Each of the 9 crystals that contain molybdenum below appears with its elastic constant C11 and elastic constant C13, computed with SevenNet-0 in SevenNet 0.13.0.

```
crystal	C11 (GPa)	C13 (GPa)
TaW2Mo (P4mm)	281.43	191
TiMoC (R3m)	297.95	116
NbMo2 (CdI2 type)	299.30	195
WMoN2 (P3m1)	333.36	226
TiCr2MoC2 (P4mm)	398.24	218
Co6WMo (P4/mmm)	409.98	241
VMo2N (P6_3/mmc)	418.40	226
MoC (WC type)	469.28	262
WMoN2 (P-3m1)	569.24	217
```

Crystals with a higher elastic constant C13 mostly have a higher elastic constant C11 as well. For Co6WMo and WMoN2 (P-3m1), the tendency is reversed. Although Co6WMo has the higher elastic constant C13 (241 GPa against 217 GPa), its elastic constant C11 of 409.98 GPa is lower than that of WMoN2 (P-3m1), 569.24 GPa. A mean elastic constant C11 of 440.33 GPa holds for the 3 crystals that contain nitrogen, against 359.36 GPa for all others.